I calculated the minimum direct gaps of 9 crystals of two elements with PBE, running Quantum ESPRESSO, and set out the values in the table below. The geometries come from an earlier relaxation with PBEsol. I have included the mean atomic mass for reference. It is taken from the formula, not computed.

| crystal | mean atomic mass (u) | minimum direct gap (eV) |
|---|---|---|
| SiO2 (P2_12_12_1) | 20 | 5.62 |
| SiO2 (P4_12_12) | 20 | 5.62 |
| MgS (R3m) | 28 | 3.48 |
| GeO2 (P6_322) | 35 | 3.44 |
| GeO2 (I4_1/amd) | 35 | 2.98 |
| BP (wurtzite) | 21 | 2.75 |
| BaTe (rock salt) | 132 | 1.87 |
| Si3Ge (P-4m2) | 39 | 0.64 |
| SiGe (Ama2) | 50 | 0.43 |

Among the crystals that contain oxygen, of which there are 4, the minimum direct gap averages 4.42 eV, while among the rest it averages 1.83 eV. On the whole, crystals with a larger minimum direct gap have a lower mean atomic mass, although there are exceptions. A counterexample: GeO2 (P6_322) (minimum direct gap 3.44 eV, mean atomic mass 35 u) and BP (minimum direct gap 2.75 eV, mean atomic mass 21 u). The minimum direct gap of GeO2 (P6_322) is larger, yet its mean atomic mass is higher.